## Crystals with the fcc structure compared by volume per atom and density

The following table gives volume per atom and density for each of 11 crystals with the fcc structure, as calculated at the PBE+SOC level in the unnamed code.

| crystal | volume per atom (Å³) | density (g/cm³) |
|---|---|---|
| K | 74 | 0.9 |
| Ba | 64 | 3.6 |
| Bi | 33 | 10.6 |
| Lu | 29 | 10.1 |
| Ga | 19 | 6.1 |
| Ti | 17 | 4.6 |
| W | 16 | 18.5 |
| Pd | 15 | 11.5 |
| Zn | 15 | 7.2 |
| Re | 15 | 20.6 |
| Ru | 14 | 12.1 |

The largest volume per atom in the table belongs to K, at 74 Å³, and the smallest to Ru, at 14 Å³. When the crystals are compared pairwise, the one with the higher density mostly has the smaller volume per atom. An exception is found in Bi and Ti. The density is 10.6 g/cm³ for Bi and 4.6 g/cm³ for Ti, so Bi has the higher density, while its volume per atom, 33 Å³, is larger than that of Ti, 17 Å³. The larger volume per atom of Bi would by itself make it less dense than Ti. However, its mean atomic mass of 209 u, compared with 48 u for Ti, is high enough that Bi ends up denser. Density is the ratio of these two quantities, so this accounts for the difference completely. The comparison of W with Pd also runs against the tendency. Although the density of W is higher (18.5 g/cm³ against 11.5 g/cm³), its volume per atom of 16 Å³ is larger than the 15 Å³ found for Pd. The higher density of W comes entirely from its heavier atoms. Its mean atomic mass is 184 u, whereas that of Pd is 106 u, and this more than offsets the larger volume per atom of W, because density is mean atomic mass divided by volume per atom.